### Computed surface energy, work function and mean nearest-neighbour distance for films that contain molybdenum

The table below lists the surface energy, work function and mean nearest-neighbour distance of 8 films that contain molybdenum, all calculated with PBE in the unnamed code.

| crystal | crystal structure | film | surface energy (J/m²) | work function (eV) | mean nearest-neighbour distance (Å) |
|---|---|---|---|---|---|
| TaMoCN(11-20) | P3m1 | 7.3 Å | 2.607 | 3.86 | 2.0926 |
| NbMoN2(11-20) | P3m1 | 4.4 Å | 2.465 | 3.78 | 2.0716 |
| MoP(11-20) | NiAs type | 12.9 Å | 1.683 | 4.52 | 2.4014 |
| NbMoAs2(10-10) | P-3m1 | 14.4 Å | 1.301 | 4.57 | 2.5386 |
| WMoSi3Ge(010) | Amm2 | 9.2 Å | 2.044 | 4.31 | 2.5460 |
| Ru3Mo(0001) | P6_3/mmc | 10.7 Å | 2.387 | 4.63 | 2.6061 |
| WMoC(100) | I-4m2 | 4.3 Å | 2.192 | 4.15 | 2.1155 |
| W5Mo(010) | Cmmm | 4.5 Å | 3.043 | 4.57 | 2.6149 |

Of all entries, Ru3Mo(0001) has the largest work function at 4.63 eV, and NbMoN2(11-20) has the smallest work function at 3.78 eV. There is a general tendency for the work function to be larger in crystals whose mean nearest-neighbour distance is larger. Exceptions exist. Take WMoSi3Ge(010): its mean nearest-neighbour distance, 2.5460 Å, is larger than that of MoP(11-20), 2.4014 Å. Yet its work function, 4.31 eV, is smaller than that of MoP(11-20), 4.52 eV.